Electron affinity and band gap computed for a set of films with (010) faces

Below are calculated electron affinity and band gap for 10 films with (010) faces. The method throughout is r2SCAN, and the code is the unnamed code.

```
crystal         crystal structure    film  electron affinity (eV)  band gap (eV)
Y2Hf2O7(010)                 C2/m   4.7 Å                     1.6           3.72
YSc2N3(010)                  C2/m   9.9 Å                     2.0           0.96
YCN(010)                     C2/m   5.6 Å                     2.1           0.45
Ba3IrO6(010)                 C2/m   6.0 Å                     2.7           0.78
YS2(010)                     C2/m   4.3 Å                     3.2           2.37
ZrO2(010)                  Pca2_1  10.1 Å                     3.5           3.82
GaAlP2(010)                Pmc2_1  13.3 Å                     3.7           1.95
SiO2(010)                  Pna2_1  17.8 Å                     3.7           4.54
MgZnO2(010)                  C2/m   4.5 Å                     3.9           0.61
Mg2ZnCdO4(010)               Amm2  12.0 Å                     4.2           1.47
```

As far as this table goes, the band gap and the electron affinity are not related in any obvious way. The electron affinity ranges from 1.6 eV for Y2Hf2O7(010) up to 4.2 eV for Mg2ZnCdO4(010). Averaged over the 4 crystals that contain yttrium, the electron affinity is 2.2 eV, compared with 3.6 eV for the remaining ones.